## Calculated energy above the bulk, layer spacing and mean nearest-neighbour distance of sheets that contain tantalum

Listed below are 11 sheets that contain tantalum together with their energy above the bulk, layer spacing and mean nearest-neighbour distance, as calculated in VASP at the PBE+D3(BJ) level.

```
crystal         form  energy above the bulk (J/m²)  layer spacing (Å)  mean nearest-neighbour distance (Å)
TaReS4      3 layers                           0.6              6.049                               2.4025
Ta2ReMoS8   2 layers                           0.6              5.969                               2.4140
Ta2WS6      2 layers                           0.6              5.953                               2.4293
TiTaSe2S2   2 layers                           0.6              5.915                               2.4783
LuTaSe2S2   2 layers                           0.5              5.853                               2.5254
HfTaPtSe6   2 layers                           0.5              6.020                               2.5489
TaAsBr      2 layers                           0.6              6.324                               2.6075
HfTaSe4     2 layers                           0.6              6.108                               2.6143
ZrHfTaSe6   2 layers                           0.5              6.084                               2.6229
HfTaTe2Se2  2 layers                           0.6              6.399                               2.6827
TaWTe4      2 layers                           0.7              6.752                               2.7363
```

For the mean nearest-neighbour distance, the extremes are TaWTe4 (2.7363 Å) and TaReS4 (2.4025 Å), the former being the largest and the latter the smallest. The layer spacing and the mean nearest-neighbour distance tend to rise together: a larger layer spacing mostly goes with a larger mean nearest-neighbour distance. One case running against this is TaReS4, whose layer spacing (6.049 Å) exceeds that of LuTaSe2S2 (5.853 Å) while its mean nearest-neighbour distance (2.4025 Å) is smaller than that of LuTaSe2S2 (2.5254 Å). The tendency fails too for Ta2ReMoS8 relative to TiTaSe2S2. The layer spacing of Ta2ReMoS8 is larger (5.969 Å and 5.915 Å respectively), but its mean nearest-neighbour distance is smaller (2.4140 Å and 2.4783 Å respectively).